Volume per atom, formation energy and maximum zone-centre phonon frequency without LO shift of crystals that contain silicon

SevenNet was used with SevenNet-l3i5 for all entries. The table holds volume per atom, formation energy and maximum zone-centre phonon frequency without LO shift. It covers 8 crystals that contain silicon.

```
crystal            volume per atom (Å³)  formation energy (eV/atom)  max. phonon at Γ, no LO shift (cm⁻¹)
Sr2Si2GeO8 (P4bm)                 13.62                     −2.6383                               1030.37
Si3Ge2SnN8 (C2)                   11.32                     −0.4197                                924.19
Si4PbC5 (I-4)                     11.70                      0.1570                                734.54
WMo3Si8 (Immm)                    13.63                     −0.4762                                473.57
VCoSi4 (R-3m)                     13.81                     −0.3803                                446.20
Ru4SiGe3 (R3)                     14.42                     −0.3752                                396.60
ZrPt3Si4 (Pm)                     16.38                     −0.6554                                376.10
Cd3SiO (Pm-3m)                    19.01                     −0.0045                                365.82
```

- The top value of the maximum zone-centre phonon frequency without LO shift belongs to Sr2Si2GeO8: 1030.37 cm⁻¹. The bottom value belongs to Cd3SiO: 365.82 cm⁻¹.
- The maximum zone-centre phonon frequency without LO shift tends to go against the volume per atom. Crystals whose volume per atom is larger mostly have a maximum zone-centre phonon frequency without LO shift that is lower.
- Not every pair fits. Sr2Si2GeO8 has the larger volume per atom, 13.62 Å³ compared with 11.32 Å³ for Si3Ge2SnN8. Its maximum zone-centre phonon frequency without LO shift, 1030.37 cm⁻¹, is higher than the 924.19 cm⁻¹ of Si3Ge2SnN8.
- The mean maximum zone-centre phonon frequency without LO shift is 783.72 cm⁻¹ for the 3 crystals that contain germanium. It is 479.25 cm⁻¹ for the remaining ones.